The table below lists the transverse speed of sound, volume per atom, elastic constant C33 and longitudinal speed of sound of 10 crystals of space group R-3m, which I calculated with PET-OMat-S in UPET 0.3.1.

\begin{tabular}{lrrrr}
\hline
crystal & transverse speed of sound (km/s) & volume per atom (Å³) & C33 (GPa) & longitudinal speed of sound (km/s) \\
\hline
Na2MgMn3O8 & 3.5 & 11.405 & 196.05 & 6.795 \\
Cr6GaSi & 3.8 & 12.502 & 301.29 & 6.351 \\
LiScS2 & 3.6 & 18.003 & 84.84 & 6.125 \\
CoCu4 & 2.5 & 11.593 & 261.14 & 5.031 \\
Hf2VMn4W & 2.5 & 14.085 & 267.33 & 4.949 \\
Ta2NiRuSi2 & 2.3 & 16.647 & 284.76 & 4.862 \\
BaCoF6 & 2.0 & 14.276 & 109.10 & 3.932 \\
PtSnO2 & 1.5 & 15.133 & 278.16 & 3.813 \\
EuPbTe2 & 1.6 & 35.798 & 52.82 & 2.956 \\
NaHgBr2 & 1.2 & 30.036 & 29.96 & 2.371 \\
\hline
\end{tabular}

- Sorting the table by volume per atom puts most crystals in roughly the reverse order by longitudinal speed of sound, so a larger volume per atom usually means a lower longitudinal speed of sound.
- One exception is LiScS2: its volume per atom is larger than that of BaCoF6 (18.003 Å³ against 14.276 Å³), yet its longitudinal speed of sound is higher (6.125 km/s against 3.932 km/s).
- Of all entries, EuPbTe2 shows the largest volume per atom (35.798 Å³), while Na2MgMn3O8 shows the smallest volume per atom (11.405 Å³).